# Table of degree of spin polarisation near the Fermi level and volume per atom for crystals that contain iron

We now look at 10 crystals that contain iron. Their degree of spin polarisation near the Fermi level and volume per atom, as given below, come from PBEsol calculations carried out in Quantum ESPRESSO.

| crystal | structure | degree of spin polarisation (%) | volume per atom (Å³) |
|---|---|---|---|
| La2TiFeO6 | Fm-3m | 99 | 11.886 |
| MgFe2O3 | I4/mmm | 95 | 9.491 |
| La2AlFeO6 | P4/mmm | 57 | 10.880 |
| FeCoNi2 | Pmma | 56 | 10.568 |
| Fe2CoNi5 | P4/mmm | 53 | 10.598 |
| GaFe2Au | P4/mmm | 53 | 13.382 |
| FePd3 | P4/mmm | 42 | 13.948 |
| CrFe3 | P4/mmm | 34 | 10.933 |
| FeCuBr4 | Cmmm | 18 | 24.022 |
| Mn2FeSe2S | P3m1 | 8 | 15.720 |

The highest degree of spin polarisation near the Fermi level in the table belongs to La2TiFeO6 (99 %). The lowest degree of spin polarisation near the Fermi level belongs to Mn2FeSe2S (8 %). There is a general tendency for the degree of spin polarisation near the Fermi level to be lower in crystals whose volume per atom is larger. Compare La2TiFeO6 with FeCoNi2. Although the volume per atom of La2TiFeO6 (11.886 Å³) is larger than that of FeCoNi2 (10.568 Å³), the degree of spin polarisation near the Fermi level of La2TiFeO6 (99 %) is higher than that of FeCoNi2 (56 %).